Listed here are 10 films that contain phosphorus together with their ionisation energy, band gap and electron affinity, each obtained from a PBE calculation in CP2K. Atomic positions and cells were taken from a prior relaxation with r2SCAN.

```
crystal,crystal structure,film,ionisation energy (eV),band gap (eV),electron affinity (eV)
Sr3P4(010),Fdd2,8.6 Å,3.2,1.042,2.1
Ga4SbAsP2(11-20),R3m,6.1 Å,5.0,0.278,4.7
In2AsP(11-20),R3m,8.5 Å,5.1,1.087,4.0
GaIn4P5(11-20),R3m,6.1 Å,5.3,0.697,4.6
OsP2(010),Pnnm,14.7 Å,5.4,0.526,4.9
Al7As5P2(110),–,"14 Å, P at the surface",5.4,0.865,4.6
Ag3PS4(100),Pmn2_1,15.1 Å,5.6,1.614,4.0
Al2BAsP2(100),Imm2,3.7 Å,5.7,1.900,3.8
AlP(10-10),wurtzite,6.7 Å,6.0,1.976,4.0
LuPO4(110),I4_1/amd,7.2 Å,7.4,4.517,2.9
```

Sorting the table by electron affinity shows the band gap changing in the opposite direction in most cases, if not in all. Compare AlP(10-10) with Sr3P4(010). The former has the larger electron affinity, 4.0 eV against 2.1 eV, but its band gap is larger, 1.976 eV against 1.042 eV. The largest band gap in the set belongs to LuPO4(110) (4.517 eV), and the smallest belongs to Ga4SbAsP2(11-20) (0.278 eV).